The table lists the band gaps of 15 crystals of space group R3m that contain selenium, as calculated with TPSS in VASP. The structures used here had been relaxed beforehand with PBEsol. The values of mean atomic mass were obtained from the formula, not from the calculations.

| crystal | mean atomic mass (u) | band gap (eV) |
|---|---|---|
| Pb4Te3Se | 161 | 0.48 |
| Cd2Hg3Te2Se3 | 132 | 0.00 |
| Hg7Se3S4 | 126 | 0.00 |
| ZnPbTeSe | 120 | 0.00 |
| VTl3Se3S | 117 | 1.48 |
| Cd4Te3Se | 114 | 0.60 |
| Ge4SnTe4Se | 100 | 0.48 |
| Zn5Te4Se | 92 | 0.93 |
| Zn3Cd2Te2Se3 | 91 | 0.24 |
| Mg3Cd2Te2Se3 | 79 | 0.78 |
| CaZnTeSe | 78 | 0.83 |
| GeSe | 76 | 0.28 |
| Mg4Te3Se | 70 | 2.24 |
| Zn2SeS | 60 | 1.73 |
| Zn7Se3S4 | 59 | 1.70 |

A tendency is seen for the mean atomic mass to fall as the band gap rises: a larger band gap mostly goes with a lower mean atomic mass. This tendency is not followed by VTl3Se3S and GeSe. Although VTl3Se3S has the larger band gap (1.48 eV, compared with 0.28 eV for GeSe), its mean atomic mass of 117 u is higher than the 76 u of GeSe.